Computed density and mean nearest-neighbour distance across crystals that contain germanium

Here are 10 crystals that contain germanium, with their density and mean nearest-neighbour distance as calculated with SevenNet-l3i5 using SevenNet. Mean atomic mass comes straight from the formula rather than from the calculations.

```
crystal	structure	mean atomic mass (u)	density (g/cm³)	mean nearest-neighbour distance (Å)
Si2GeN4	I-42d	26	4.2	1.7672
SiGeO4	F-43m	27	2.4	1.6340
Na2ZnGeO4	C2/m	31	4.7	2.0737
TiGe2O6	C2/c	32	4.0	1.7725
Sr2SiGeO6	Pmma	37	5.7	2.0151
SiGe	P-6m2	50	3.8	2.3968
Ni2Ge	P6_3/mmc	63	8.9	2.3928
AuHgGe8	C222	98	7.7	2.6373
NiPt3Si3Ge	Pm	100	11.1	2.4058
PdPtGe2	Pmc2_1	112	11.0	2.5139
```

By and large, the higher the mean atomic mass, the larger the mean nearest-neighbour distance. Not every pair fits. With a mean atomic mass of 27 u, SiGeO4 is ahead of Si2GeN4 at 26 u, but its mean nearest-neighbour distance of 1.6340 Å is smaller than the 1.7672 Å of Si2GeN4. AuHgGe8 tops the list for mean nearest-neighbour distance with 2.6373 Å, while SiGeO4 comes last with 1.6340 Å.